### Calculated electron affinity, ionisation energy and band gap of films with (100) faces

Below are electron affinity, ionisation energy and band gap of 8 films with (100) faces, all computed with r2SCAN using GPAW 26.7.0. Prior to these runs, each structure was relaxed with PBEsol.

```
crystal         crystal structure             film  electron affinity (eV)  ionisation energy (eV)  band gap (eV)
Si5Ge(100)                  I-4m2  5.8 Å, H-capped                     3.2                     5.0          1.703
SiGe3Sn2(100)                Imm2  4.2 Å, H-capped                     3.6                     4.9          1.369
AlGa2AsP2(100)              I-4m2            3.9 Å                     3.6                     5.7          2.101
Al5As4P(100)                 Imm2            4.0 Å                     3.6                     6.0          2.336
Cd4HgTe5(100)                Imm2            9.2 Å                     3.8                     5.4          1.655
Ga2InP3(100)                 Imm2            7.9 Å                     4.0                     5.6          1.546
AlGaS3(100)                  C2/m            7.6 Å                     5.4                     6.5          1.169
MgAs2O6(100)             P4_2/mnm            8.9 Å                     6.4                     8.7          2.294
```

Of all entries, MgAs2O6(100) has the largest electron affinity, at 6.4 eV, and Si5Ge(100) the smallest, at 3.2 eV. Where the ionisation energy is higher, the electron affinity is usually larger too. One case against the tendency is AlGa2AsP2(100) versus Cd4HgTe5(100): ionisation energy 5.7 eV against 5.4 eV, but electron affinity 3.6 eV against 3.8 eV, so the electron affinity of AlGa2AsP2(100) is smaller.